## Calculated maximum zone-centre phonon frequency without LO shift, elastic constant C44 and transverse speed of sound of crystals of space group P-3m1

The table lists the maximum zone-centre phonon frequency without LO shift, elastic constant C44 and transverse speed of sound of 15 crystals of space group P-3m1, calculated with PBEsol in the unnamed plane-wave code.

| crystal | max. phonon at Γ, no LO shift (cm⁻¹) | C44 (GPa) | transverse speed of sound (km/s) |
|---|---|---|---|
| VWN2 | 637 | 289.41 | 4.6 |
| TaMo3N4 | 610 | 239.96 | 4.6 |
| Ti3C2N | 697 | 217.75 | 6.4 |
| Zr2NbC2N | 614 | 210.14 | 5.1 |
| Hf2TiC3 | 681 | 195.73 | 4.2 |
| Zr2BC | 540 | 177.55 | 4.2 |
| TaNbC2 | 622 | 140.18 | 4.0 |
| TaMo2 | 232 | 122.32 | 2.9 |
| Ba2SrTi3O9 | 767 | 111.66 | 4.4 |
| AlCu2Pt | 331 | 61.45 | 2.5 |
| SrCaCu2P2 | 293 | 45.96 | 3.4 |
| Y2S3 | 308 | 44.16 | 2.1 |
| CuAgSn2 | 203 | 40.80 | 1.9 |
| ZnIn2Ni | 269 | 22.68 | 1.8 |
| Sr2MnPbO6 | 616 | 12.86 | 2.2 |

The transverse speed of sound and the elastic constant C44 tend to rise together, with a higher transverse speed of sound usually accompanied by a higher elastic constant C44. An exception is seen for Ti3C2N and VWN2: Ti3C2N has the higher transverse speed of sound of the two (6.4 km/s against 4.6 km/s), yet its elastic constant C44 is lower (217.75 GPa against 289.41 GPa). Of the crystals listed, VWN2 has the highest elastic constant C44, at 289.41 GPa, and Sr2MnPbO6 the lowest, at 12.86 GPa. A mean elastic constant C44 of 239.31 GPa is obtained for the 4 crystals that contain nitrogen, compared with 88.67 GPa for the rest.